Band gap and surface energy of films that contain indium

This section reports the band gap and surface energy of 13 films that contain indium. The values were computed at the PBEsol level using Quantum ESPRESSO 7.5.

| crystal | crystal structure | film | band gap (eV) | surface energy (J/m²) |
|---|---|---|---|---|
| GaInS3(10-10) | R32 | 5.5 Å | 1.94 | 0.20 |
| InAgSe2(11-20) | P3m1 | 4.3 Å | 1.74 | 0.21 |
| Ga2InAs2P(11-20) | P3m1 | 4.0 Å | 1.65 | 0.50 |
| Ga2In3As5(11-20) | R3m | 6.3 Å | 0.32 | 0.59 |
| AlGa2In2P5(010) | Imm2 | 4.0 Å | 1.60 | 0.66 |
| AlGa3InAs5(010) | Imm2 | 8.1 Å | 0.86 | 0.66 |
| Li5In4(11-20) | P-3m1 | 9.4 Å | 0.00 | 0.70 |
| GaInP2(110) | I-42d | 8.0 Å | 1.23 | 0.76 |
| ScInN2(010) | Pmmn | 6.9 Å | 1.32 | 1.05 |
| Sc3AlInN5(110) | I4mm | 4.5 Å | 0.71 | 1.13 |
| TaInS2(11-20) | P-6m2 | 9.8 Å | 0.00 | 1.23 |
| In3Ni2(10-10) | P-3m1 | 3.8 Å | 0.00 | 1.41 |
| Sc2AlIn2N5(100) | C2/m | 9.1 Å | 0.00 | 2.63 |

The surface energy and the band gap tend to move in opposite directions. The tendency does not hold for ScInN2(010) and Ga2In3As5(11-20): ScInN2(010) has the higher surface energy, 1.05 J/m² against 0.59 J/m², but a larger band gap, 1.32 eV against 0.32 eV. Averaged over the 3 crystals that contain scandium, the surface energy is 1.60 J/m². The remaining crystals average 0.69 J/m². The surface energy ranges from 0.20 J/m² for GaInS3(10-10) to 2.63 J/m² for Sc2AlIn2N5(100).